# Band gaps of crystals of space group P-4m2

The table below lists the band gaps of 14 crystals of space group P-4m2, calculated with WC in GPAW. The crystal structures were relaxed beforehand with another method, PBE. The mean atomic mass is not a calculated result. It follows directly from the formula.

```
crystal      band gap (eV)  mean atomic mass (u)
ZrHfO4               4.185                 55.62
Zr3HfO8              4.062                 48.35
ZrTiO4               2.376                 33.85
KLiHfN2              1.732                 50.51
AlInP2               1.477                 50.94
LuNbO4               1.354                 55.31
Al3Sb2As             0.675                 66.56
NbBiO4               0.351                 60.98
GaBP2                0.240                 35.62
GaIn3Sb2As2          0.000                100.94
BiAsO4               0.000                 57.98
GeSn2Pb              0.000                129.31
SiGeSn2              0.000                 84.53
In2SbAs              0.000                106.58
```

Take the 3 crystals that contain zirconium. Their mean band gap is 3.541 eV, against 0.530 eV for the others. Compare the band gap and mean atomic mass columns: a larger band gap tends to go with a lower mean atomic mass. An exception is ZrHfO4: its band gap is larger than that of GaBP2 (4.185 eV against 0.240 eV), yet its mean atomic mass is higher (55.62 u against 35.62 u).